This table gives computed electron affinity, band gap, ionisation energy and surface energy for 8 films with (110) faces. The calculations used PBE+D4 as implemented in CP2K 2026.2.

```
crystal       crystal structure    film  electron affinity (eV)  band gap (eV)  ionisation energy (eV)  surface energy (J/m²)
SrH2(110)              fluorite  10.4 Å                    1.77            1.4                   3.151                  0.628
RbH(110)              rock salt   8.4 Å                    0.78            2.3                   3.106                  0.327
LiH(110)              rock salt   9.8 Å                    1.17            3.1                   4.251                  0.919
CaSO4(110)                F-43m   6.0 Å                    2.41            5.0                   7.418                  0.211
CdSe(110)           zinc blende   8.7 Å                    4.35            1.4                   5.764                  0.435
SrCaSbI(110)             P4/mmm   9.9 Å                    3.06            0.5                   3.533                  0.375
KCl(110)              CsCl type  16.3 Å                    1.16            4.3                   5.446                  0.267
GaP(110)            zinc blende   5.8 Å                    4.91            0.4                   5.330                  1.136
```

The band gap reaches its maximum of 5.0 eV for CaSO4(110). Its minimum, 0.4 eV, belongs to GaP(110). We observe an inverse trend between the surface energy and the band gap. Exceptions may occur. LiH(110) and SrCaSbI(110) run against this trend. LiH(110) has the higher surface energy (0.919 J/m² against 0.375 J/m²). Yet its band gap is larger (3.1 eV against 0.5 eV).